## Crystals of space group R-3m: density and mean nearest-neighbour distance

The table below gives the density and mean nearest-neighbour distance of 15 crystals of space group R-3m, as calculated with MACE-MPA-0 in MACE 0.3.16. It should be understood that the mean atomic mass follows from the formula and is not a calculated result.

| crystal | density (g/cm³) | mean nearest-neighbour distance (Å) | mean atomic mass (u) |
|---|---|---|---|
| Pt3Te4 | 10.336 | 2.664 | 156.5 |
| IrRu | 17.132 | 2.719 | 146.6 |
| Co2Ag3 | 9.566 | 2.762 | 88.3 |
| MoSn3S8 | 4.205 | 2.521 | 59.0 |
| Al2Ni3Cu3 | 7.324 | 2.440 | 52.6 |
| Na4HgP2 | 3.223 | 2.699 | 50.6 |
| Zr2Hf2TiO10 | 7.656 | 2.156 | 49.8 |
| AlAgS2 | 4.102 | 2.395 | 49.7 |
| NiAgO2 | 6.947 | 2.011 | 49.6 |
| Zr2HfGeO8 | 7.210 | 2.136 | 46.8 |
| Ca2BrN | 3.500 | 2.626 | 43.5 |
| SnCN2 | 3.933 | 1.578 | 39.7 |
| Mg4CuO5 | 4.117 | 2.129 | 24.1 |
| MgSiN2 | 3.856 | 2.002 | 20.1 |
| B6P | 2.518 | 1.786 | 13.7 |

Crystals with a larger mean nearest-neighbour distance tend, on the whole, to have a higher mean atomic mass as well. Compare Ca2BrN and Zr2Hf2TiO10: the mean nearest-neighbour distance is larger for Ca2BrN (2.626 Å against 2.156 Å), whereas the mean atomic mass of Ca2BrN is lower (43.5 u against 49.8 u). This does not follow the tendency.

A similar mean nearest-neighbour distance, 2.664 Å for Pt3Te4 and 2.699 Å for Na4HgP2, is accompanied here by a distinct difference in mean atomic mass, 156.5 u as compared with 50.6 u. At the upper end of the range in mean nearest-neighbour distance stands Co2Ag3, with 2.762 Å. At the lower end stands SnCN2, with 1.578 Å.